### Worked example: gap between filled and empty levels and defect formation energy of silicon interstitials in crystals that contain nitrogen

The table below lists the gap between filled and empty levels and defect formation energy of 8 silicon interstitials in crystals that contain nitrogen, all calculated with PBEsol in VASP 6.6.1.

| crystal | crystal structure | defect | gap between filled and empty levels (eV) | defect formation energy (eV) |
|---|---|---|---|---|
| V2SiS2N2 | P-6m2 | Si interstitial, cell of 29 atoms | 0.0 | 7.20 |
| Zn2SiGeN4 | Pc | Si interstitial, cell of 33 atoms | 0.7 | 5.96 |
| Si3N4 | P31c | Si interstitial, cell of 29 atoms | 0.7 | 5.45 |
| Mg2SiSnN4 | I-4 | Si interstitial, cell of 33 atoms | 0.9 | 4.41 |
| Si5GeN8 | Pm | Si interstitial, cell of 29 atoms | 0.9 | 5.69 |
| MgSiN2 | Pna2_1 | Si interstitial, cell of 33 atoms | 1.4 | 7.74 |
| Si3Ge3N8 | C2 | Si interstitial, cell of 29 atoms | 1.4 | 6.07 |
| Si2N2O | Cmc2_1 | Si interstitial, cell of 31 atoms | 2.2 | 5.08 |

Looking down the gap between filled and empty levels column, the values run from 0.0 eV for the Si interstitial in V2SiS2N2 up to 2.2 eV for the Si interstitial in Si2N2O. The defect formation energy does not follow the gap between filled and empty levels in any obvious way here.

The defects are neutral, and their energies are for atoms exchanged with the pure elements.